Computed band gaps for a set of crystals that contain bromine

Using GPAW 26.7.0 with LDA+SOC, we calculated the band gaps of 7 crystals that contain bromine. The table summarizes the values. Before these calculations, the structures were relaxed with r2SCAN. Unlike the other columns, the mean atomic mass comes from the formula alone, not from the calculations.

| crystal | structure | mean atomic mass (u) | band gap (eV) |
|---|---|---|---|
| Mg4CBr4 | I4/mmm | 47.6 | 0.8 |
| NaBr | rock salt | 51.4 | 3.7 |
| Cu3AgBr4 | Pm-3m | 77.3 | 0.0 |
| CsAg2BrCl2 | Cmcm | 83.2 | 1.9 |
| CuAg3Br4 | Pm-3m | 88.3 | 0.0 |
| CsAg2IBrCl | Amm2 | 98.5 | 1.8 |
| Cs2PtBr6 | Fm-3m | 104.5 | 1.2 |

In this table, the band gap and the mean atomic mass show no clear relation to each other.